**Calculated values of maximum atomic spin moments for crystals of space group Fm-3m**

Calculations with r2SCAN, carried out in VASP, gave the maximum atomic spin moments of 9 crystals of space group Fm-3m shown in the table. Before the properties were calculated, each structure had been relaxed at the PBE+U level. The mean atomic mass in the table was obtained from the chemical formula and was not a result of the calculations.

| crystal | mean atomic mass (u) | max. spin moment of an atom (μB) |
|---|---|---|
| Ba2VPtO6 | 62 | 0.42 |
| LiTl2FeF6 | 59 | 4.27 |
| Cs3FeF6 | 57 | 4.29 |
| Mn3TlO4 | 54 | 4.02 |
| Ba2MnMoO6 | 52 | 4.47 |
| Rb2InFeF6 | 46 | 4.24 |
| V3PbO4F6 | 38 | 1.13 |
| K2MnAgF6 | 35 | 4.04 |
| CsCr3F10 | 34 | 3.06 |

The maximum atomic spin moment was largest for Ba2MnMoO6 (4.47 μB) and smallest for Ba2VPtO6 (0.42 μB). In this set of crystals, the maximum atomic spin moment varied without any apparent dependence on the mean atomic mass. The 4 crystals that contain oxygen had a mean maximum atomic spin moment of 2.51 μB, compared with 3.98 μB for the remainder.